Using SevenNet with SevenNet-0, I obtained lattice parameter a, transverse speed of sound, bulk modulus and longitudinal speed of sound for 7 crystals of space group P2 that contain oxygen. These are listed in the table.

```
crystal    a (Å)  transverse speed of sound (km/s)  bulk modulus (GPa)  longitudinal speed of sound (km/s)
AlCuW2O8    4.62                              2.45              159.49                                 5.4
SiCO4       5.01                              4.80               90.40                                 7.9
ScCuW2O8    4.84                              2.25              124.07                                 4.9
GeCO4       5.11                              3.47               75.80                                 6.0
SnCO4       5.24                              2.32               70.36                                 4.7
CdCuW2O8    4.89                              2.01               80.13                                 4.0
LuScTa2O8   4.92                              2.76              155.10                                 5.4
```

Sorting by bulk modulus shows a tendency: the crystals with a higher bulk modulus mostly have a smaller lattice parameter a. This does not hold for SiCO4 and CdCuW2O8. Although SiCO4 has the higher bulk modulus (90.40 GPa against 80.13 GPa), its lattice parameter a of 5.01 Å is larger than that of CdCuW2O8, 4.89 Å. Averaged over the 3 crystals that contain carbon, the lattice parameter a is 5.12 Å, against 4.82 Å for the remaining ones. Down the group, the lattice parameter a grows from one member to the next: SiCO4 5.01 Å, GeCO4 5.11 Å, SnCO4 5.24 Å. The largest lattice parameter a in the table belongs to SnCO4 (5.24 Å), the smallest to AlCuW2O8 (4.62 Å).